Log entry, crystals of space group R-3m: densities of states near the Fermi level

Below are calculated densities of states near the Fermi level for 9 crystals of space group R-3m. The method throughout is MS2, and the code is VASP 6.6.1. Keep in mind that the geometries were taken from an r2SCAN relaxation done beforehand. The mean atomic mass column is taken from the formula, not from any of the runs.

```
crystal    mean atomic mass (u)  DOS within 0.2 eV of the Fermi level (states/eV per atom)
TiVC2                      30.7                                                      0.405
TiMoN2                     43.0                                                      0.497
ZrMoN2                     53.8                                                      0.511
SrCu4As2                   70.2                                                      0.237
Cu4Ru                      71.1                                                      0.617
Cu4Pt                      89.9                                                      0.339
Cd5Te2Se3                 105.4                                                      0.230
Ag                        107.9                                                      0.282
TiW                       115.9                                                      1.437
```

Of all the entries, TiW has the highest density of states near the Fermi level, at 1.437 states/eV per atom, and Cd5Te2Se3 has the lowest, at 0.230 states/eV per atom. Knowing the density of states near the Fermi level of a crystal here does not tell you much about its mean atomic mass. If we take only the 3 crystals that contain titanium, the density of states near the Fermi level averages 0.780 states/eV per atom. Over the remaining crystals it averages 0.369 states/eV per atom.